**Table: mean nearest-neighbour distance and surface energy of films that contain oxygen**

Below are 8 films that contain oxygen. Their mean nearest-neighbour distance and surface energy come from calculations with rigid-ion Morse, run in LAMMPS.

<table>
<tr><th>crystal</th><th>crystal structure</th><th>film</th><th>mean nearest-neighbour distance (Å)</th><th>surface energy (J/m²)</th></tr>
<tr><td>GeO2(001)</td><td>rutile</td><td>7.2 Å</td><td>1.78</td><td>2.654</td></tr>
<tr><td>SnO2(001)</td><td>rutile</td><td>6.4 Å</td><td>1.95</td><td>2.417</td></tr>
<tr><td>Al2O3(11-20)</td><td>R3m</td><td>4.5 Å</td><td>1.73</td><td>2.397</td></tr>
<tr><td>TiO2(110)</td><td>I4_1/amd</td><td>5.3 Å</td><td>1.79</td><td>1.977</td></tr>
<tr><td>CaO(110)</td><td>rock salt</td><td>3.4 Å</td><td>2.29</td><td>1.406</td></tr>
<tr><td>CuScO2(11-20)</td><td>R-3m</td><td>4.8 Å</td><td>1.89</td><td>1.231</td></tr>
<tr><td>MgSiO3(100)</td><td>C2/m</td><td>18.9 Å</td><td>1.70</td><td>0.886</td></tr>
<tr><td>Li2O(111)</td><td>antifluorite</td><td>13.2 Å</td><td>2.00</td><td>0.650</td></tr>
</table>

The surface energy does not follow the mean nearest-neighbour distance in any obvious way. Neither one rises or falls with the other across the table. Of all the crystals here, CaO(110) has the largest mean nearest-neighbour distance, with 2.29 Å. The smallest mean nearest-neighbour distance is found for MgSiO3(100), with 1.70 Å.